## Calculated gap between filled and empty levels and maximum shift of a host atom for point defects in crystals that contain selenium

The table below lists the gap between filled and empty levels and maximum shift of a host atom of 9 point defects in crystals that contain selenium, which I calculated with PBE in VASP.

| crystal | crystal structure | defect | gap between filled and empty levels (eV) | max. shift of a host atom (Å) |
|---|---|---|---|---|
| Cs2Se5 | P2_12_12_1 | Se vacancy (site 5 of 5), cell of 27 atoms | 1.05 | 1.197 |
| Cd8Te6SeS | Pmm2 | Te vacancy (site 3 of 3), cell of 31 atoms | 0.95 | 0.885 |
| Mg2Cd2TeSe3 | Pmm2 | Cd-on-Te antisite, cell of 32 atoms | 0.64 | 0.852 |
| Hg4Te3Se | R3m | Te vacancy (site 3 of 3), cell of 31 atoms | 0.00 | 0.773 |
| Zn4TeSe3 | P-43m | Zn-on-Se antisite, cell of 32 atoms | 0.97 | 0.602 |
| Bi2Sb2Te2SeS3 | – | S vacancy (site 1 of 3), sheet, cell of 19 atoms | 0.51 | 0.267 |
| Pb3TeSeS | P3m1 | S-on-Se antisite, cell of 24 atoms | 0.58 | 0.058 |
| Cd2HgSeS2 | P3m1 | Hg-on-Cd antisite (next to 4 S), cell of 24 atoms | 0.00 | 0.023 |
| Sr2SeS | P4/nmm | Se vacancy (site 2 of 2), cell of 31 atoms | 0.00 | 0.019 |

Crystals with a larger maximum shift of a host atom tend to have a larger gap between filled and empty levels as well, though not in every case. An example against the trend: the Te vacancy in Hg4Te3Se has a larger maximum shift of a host atom than the S-on-Se antisite in Pb3TeSeS, 0.773 Å compared with 0.058 Å, and still a smaller gap between filled and empty levels, 0.00 eV compared with 0.58 eV. Of all entries, the Se vacancy in Cs2Se5 shows the largest maximum shift of a host atom (1.197 Å), while the Se vacancy in Sr2SeS shows the smallest maximum shift of a host atom (0.019 Å).